The elastic constant C33, elastic constant C11 and minimum optical phonon frequency given here for 13 crystals that contain gallium are computed values. They come from SevenNet-l3i5 calculations carried out with SevenNet. Unlike the other columns, the mean atomic mass is not computed. It is fixed by the composition.

```
crystal,structure,mean atomic mass (u),C33 (GPa),C11 (GPa),min. optical phonon at Γ (cm⁻¹)
LaGa3B4O12,R32,29.17,194.3,295.9,31.08
ScGaInN3,P3m1,45.25,326.3,282.1,55.31
GdGaO3,R3c,54.99,140.2,281.6,110.30
GaIn2BiO6,R3,60.43,177.2,242.0,97.17
Zn2Ga2O5,P6_3/mmc,38.91,281.0,222.4,34.34
CeGa2Ir2,I4/mmm,132.80,168.6,166.5,54.58
V2GaAg4Si,R-3m,78.90,157.1,150.1,31.36
Ga2CdSiO6,P-6m2,37.59,20.6,107.7,-276.88
AlGa4SbAs4,I-4m2,72.73,80.5,99.5,50.83
LaAl2Ga2,P-3m1,66.46,86.8,96.7,57.20
AlGa4InAs6,P3m1,72.52,105.8,93.2,33.36
GaInSe3,R-3c,84.29,45.5,60.2,-79.92
AlGa4InSb6,P3m1,95.94,64.5,56.2,22.60
```

There is a tendency for elastic constant C11 and elastic constant C33 to move in the same direction. Crystals with a higher elastic constant C11 mostly show a higher elastic constant C33. An example against the trend is Ga2CdSiO6. Its elastic constant C11 of 107.7 GPa exceeds the 93.2 GPa of AlGa4InAs6. Its elastic constant C33 of 20.6 GPa is nonetheless lower than that of AlGa4InAs6, which is 105.8 GPa. Of all crystals listed, ScGaInN3 has the highest elastic constant C33 (326.3 GPa). Ga2CdSiO6 has the lowest elastic constant C33 (20.6 GPa).

In the table of phonon frequencies, imaginary frequencies are listed as negative numbers. Where such a value appears, the structure is not stable as given.